Nitrogen vacancies in crystals that contain nitrogen: computed defect formation energy and maximum atomic spin moment

Listed here are the defect formation energy and maximum atomic spin moment of 14 nitrogen vacancies in crystals that contain nitrogen. All values were obtained from PBE calculations run in VASP.

| crystal | crystal structure | defect | defect formation energy (eV) | max. spin moment of an atom (μB) |
|---|---|---|---|---|
| Fe8CN | Fm-3m | N vacancy, cell of 39 atoms | 0.80 | 2.97 |
| Fe3N | P6_322 | N vacancy, cell of 23 atoms | 0.57 | 2.50 |
| CrN | I4/mmm | N vacancy, cell of 31 atoms | 0.37 | 2.41 |
| ZrHfCrN3 | P3m1 | N vacancy (next to 3 Cr and 3 Hf), cell of 35 atoms | 2.13 | 2.15 |
| Mn2HN | R-3m | N vacancy, cell of 27 atoms | 0.81 | 2.03 |
| AgNO3 | R3c | N vacancy, cell of 39 atoms | 2.24 | 0.29 |
| Si3Ge3N8 | C2 | N vacancy (site 2 of 4), cell of 27 atoms | 3.02 | 0.24 |
| Zr3Ge3N8 | R3 | N vacancy (next to 1 Ge and 2 Zr), cell of 27 atoms | 2.17 | 0.23 |
| NbVN2 | Pmm2 | N vacancy (next to 2 Nb and 4 V), cell of 31 atoms | 3.75 | 0.21 |
| Si5GeN8 | I-4 | N vacancy (next to 3 Si), cell of 27 atoms | 4.99 | 0.18 |
| Mg2SiGeN4 | Pc | N vacancy (site 4 of 4), cell of 31 atoms | 3.89 | 0.14 |
| GaAlN2 | P-4m2 | N vacancy, cell of 31 atoms | 4.52 | 0.14 |
| Y2Al2GaInN6 | P1 | N vacancy (site 1 of 6), cell of 35 atoms | 3.48 | 0.12 |
| Al3PN2 | Imm2 | N vacancy, cell of 29 atoms | 4.49 | 0.06 |

- A higher defect formation energy mostly goes together with a smaller maximum atomic spin moment in this table.
- Exceptions exist, such as the N vacancy in Si5GeN8 compared with the N vacancy in Y2Al2GaInN6. The defect formation energy of the N vacancy in Si5GeN8 (4.99 eV) is higher than that of the N vacancy in Y2Al2GaInN6 (3.48 eV), but its maximum atomic spin moment (0.18 μB) is larger than 0.12 μB.
- The largest maximum atomic spin moment in the table is found for the N vacancy in Fe8CN (2.97 μB), and the smallest maximum atomic spin moment for the N vacancy in Al3PN2 (0.06 μB).

The defects are neutral, and their energies refer to atoms exchanged with the pure elements.